Using rev-vdW-DF2 in VASP, we computed the density, longitudinal speed of sound and lattice parameter a of 12 crystals of the Cu3Au type. The table summarizes what came out.

```
crystal	density (g/cm³)	longitudinal speed of sound (km/s)	a (Å)
MgGa3	5.3	3.501	4.1929
LiGa3	5.4	3.631	4.0496
YGa3	6.4	4.345	4.2507
TiZn3	6.9	4.890	3.8960
Zn3Mo	8.5	5.378	3.8429
LuGa3	8.7	3.757	4.1812
NiPd3	11.2	4.881	3.8245
Cu3Pt	12.6	4.494	3.7054
Pd3Pt	14.2	4.396	3.9147
PtRu3	14.8	6.240	3.8206
MnPt3	17.9	4.490	3.9032
NiPt3	18.6	4.426	3.8560
```

The table shows an inverse tendency between longitudinal speed of sound and lattice parameter a. A higher longitudinal speed of sound mostly comes with a smaller lattice parameter a. When Zn3Mo and Cu3Pt are compared, the tendency is reversed: Zn3Mo has the higher longitudinal speed of sound, 5.378 km/s against 4.494 km/s, yet its lattice parameter a is larger, 3.8429 Å against 3.7054 Å.